### Band gap, surface energy, electron affinity and ionisation energy of films that contain selenium

Calculated values of the band gap, surface energy, electron affinity and ionisation energy are reported for 10 films that contain selenium. All calculations were performed with VASP at the r2SCAN level.

| crystal | crystal structure | film | band gap (eV) | surface energy (J/m²) | electron affinity (eV) | ionisation energy (eV) |
|---|---|---|---|---|---|---|
| HfSiSe(100) | P4/nmm | 7.2 Å | 0.2 | 1.6 | 4.6 | 4.75 |
| ZnAlAsSe(11-20) | R3m | 6.0 Å | 1.4 | 0.7 | 4.4 | 5.75 |
| GeSn4Te4Se(11-20) | R3m | 6.5 Å | 0.7 | 0.3 | 4.1 | 4.80 |
| BiSeI(010) | Pnma | 6.3 Å | 1.6 | 0.4 | 4.1 | 5.76 |
| InCuSe2(110) | I-42d | 4.1 Å | 1.6 | 0.4 | 3.9 | 5.50 |
| Zn4TeSe2S(100) | I-42m | 11.4 Å | 1.0 | 0.9 | 3.8 | 4.82 |
| SnPbSe2(11-20) | R-3m | 13.0 Å | 0.9 | 0.2 | 3.7 | 4.58 |
| Al2Se3(010) | Cc | 6.7 Å | 2.6 | 0.1 | 3.6 | 6.16 |
| SnPb2Se3(11-20) | P-3m1 | 8.6 Å | 1.1 | 0.3 | 3.5 | 4.53 |
| ZnCd4Te4Se(11-20) | R3m | 4.5 Å | 2.4 | 0.2 | 3.3 | 5.71 |

A larger electron affinity is generally accompanied by a higher surface energy, although the trend is not strict. One counterexample is found in GeSn4Te4Se(11-20), whose electron affinity is larger than that of Zn4TeSe2S(100) (4.1 eV against 3.8 eV) while its surface energy is lower (0.3 J/m² against 0.9 J/m²). Among the crystals listed, HfSiSe(100) exhibits the highest surface energy, at 1.6 J/m², while Al2Se3(010) exhibits the lowest, at 0.1 J/m².